Calculated Fermi velocity and density of states near the Fermi level of crystals of space group Immm

Calculated Fermi velocity and density of states near the Fermi level are tabulated for 6 crystals of space group Immm. Calculations were done with MS2 in VASP 6.6.1. The crystal structures had been relaxed with a different method, r2SCAN, before these calculations. The mean atomic mass is given by the chemical formula alone and was not calculated.

```
crystal  mean Fermi velocity (×10⁵ m/s)  mean atomic mass (u)  DOS within 0.2 eV of the Fermi level (states/eV per atom)
W2Mo                              6.741                154.54                                                       0.73
Rh2Ru                             5.084                102.30                                                       0.89
Rh2Ir                             5.060                132.68                                                       1.06
VNi2                              3.534                 56.11                                                       0.84
PdRh2                             3.265                104.08                                                       1.60
NiRh2                             2.880                 88.17                                                       1.52
```

A tendency is seen: as the density of states near the Fermi level rises, the Fermi velocity mostly falls. Compare Rh2Ru (density of states near the Fermi level 0.89 states/eV per atom, Fermi velocity 5.084 ×10⁵ m/s) with VNi2 (density of states near the Fermi level 0.84 states/eV per atom, Fermi velocity 3.534 ×10⁵ m/s). Rh2Ru has the higher density of states near the Fermi level, yet the higher Fermi velocity. PdRh2 has the highest density of states near the Fermi level in the table, at 1.60 states/eV per atom. W2Mo has the lowest, at 0.73 states/eV per atom.